### Formation energy, elastic constant C13 and mean nearest-neighbour distance across a set of crystals that contain antimony

For 9 crystals that contain antimony, the table gives formation energy, elastic constant C13 and mean nearest-neighbour distance as calculated with MACE-MPA-0+D3(BJ) in MACE 0.3.16.

| crystal | formation energy (eV/atom) | C13 (GPa) | mean nearest-neighbour distance (Å) |
|---|---|---|---|
| Bi3SbS6 (R-3m) | -0.45 | 19.5 | 2.73 |
| SbAsTeSe2 (R3m) | -0.14 | 33.3 | 2.79 |
| TaAg3Sb2O9 (P-3m1) | -1.44 | 122.2 | 2.14 |
| BiSbSe3 (R3m) | -0.38 | 25.5 | 2.86 |
| Sb4Te3S3 (R3m) | -0.25 | 25.8 | 2.88 |
| Al2SbP (R3m) | -0.26 | 49.9 | 2.43 |
| CuSbPI (P3m1) | -0.08 | 9.9 | 2.62 |
| Al5Sb2As3 (R3m) | -0.26 | 48.4 | 2.49 |
| In6SbAs2P3 (P3m1) | -0.13 | 39.9 | 2.59 |

Of the crystals in the table, TaAg3Sb2O9 has the highest elastic constant C13, 122.2 GPa, and CuSbPI the lowest elastic constant C13, 9.9 GPa. The elastic constant C13 and the mean nearest-neighbour distance tend to move in opposite directions: a crystal whose elastic constant C13 is higher usually has a smaller mean nearest-neighbour distance. Against the trend, the mean nearest-neighbour distance of Sb4Te3S3 (2.88 Å) is larger than that of CuSbPI (2.62 Å), even though the elastic constant C13 of Sb4Te3S3 is higher, 25.8 GPa against 9.9 GPa.